## Densities of states near the Fermi level of crystals of space group P6/mmm from calculation

Calculations with PBEsol in PySCF supplied the densities of states near the Fermi level shown here for 10 crystals of space group P6/mmm. All crystal structures had been relaxed with r2SCAN before these calculations. The mean atomic mass needs no calculation beyond the formula itself.

```
crystal  DOS within 0.2 eV of the Fermi level (states/eV per atom)  mean atomic mass (u)
RhPb                                                         0.361                 155.1
BaPt5                                                        0.629                 185.5
HfB2                                                         0.102                  66.7
PbSb                                                         0.578                 164.5
LuB2                                                         0.293                  65.5
GaSb                                                         0.471                  95.7
AlB2                                                         0.123                  16.2
WSi2                                                         0.424                  80.0
SnSb                                                         0.503                 120.2
SiSb                                                         0.489                  74.9
```

Across the table, mean atomic mass mostly increases along with density of states near the Fermi level, so a higher density of states near the Fermi level tends to mean a higher mean atomic mass. For SiSb (density of states near the Fermi level 0.489 states/eV per atom, mean atomic mass 74.9 u) and RhPb (density of states near the Fermi level 0.361 states/eV per atom, mean atomic mass 155.1 u), the tendency fails: the higher density of states near the Fermi level belongs to SiSb, yet its mean atomic mass is lower. Mean density of states near the Fermi level: 0.173 states/eV per atom for the 3 crystals that contain boron, 0.494 states/eV per atom for the others.